Listed below are 7 crystals that contain boron with their formation energy, mean nearest-neighbour distance and Fermi velocity. All values were calculated with rev-vdW-DF2, using Quantum ESPRESSO.

| crystal | formation energy (eV/atom) | mean nearest-neighbour distance (Å) | mean Fermi velocity (×10⁵ m/s) |
|---|---|---|---|
| BS (NiAs type) | 0.77 | 2.221 | 10.450 |
| B2PN (P-3m1) | 1.10 | 1.931 | 9.660 |
| InBAsN (P3m1) | -0.07 | 2.115 | 9.454 |
| BN (WC type) | 1.16 | 1.813 | 8.627 |
| B2TeC (P3m1) | 0.80 | 1.806 | 6.199 |
| BSbN2 (R3m) | 0.27 | 1.737 | 4.786 |
| BSbN2 (Cmm2) | 0.27 | 1.622 | 4.474 |

- BS has the highest Fermi velocity in the table, at 10.450 ×10⁵ m/s, and BSbN2 (Cmm2) the lowest, at 4.474 ×10⁵ m/s.
- On the whole, the mean nearest-neighbour distance is larger where the Fermi velocity is higher.
- Not every pair follows the tendency. B2PN has a higher Fermi velocity than InBAsN (9.660 ×10⁵ m/s and 9.454 ×10⁵ m/s), but its mean nearest-neighbour distance is smaller (1.931 Å and 2.115 Å).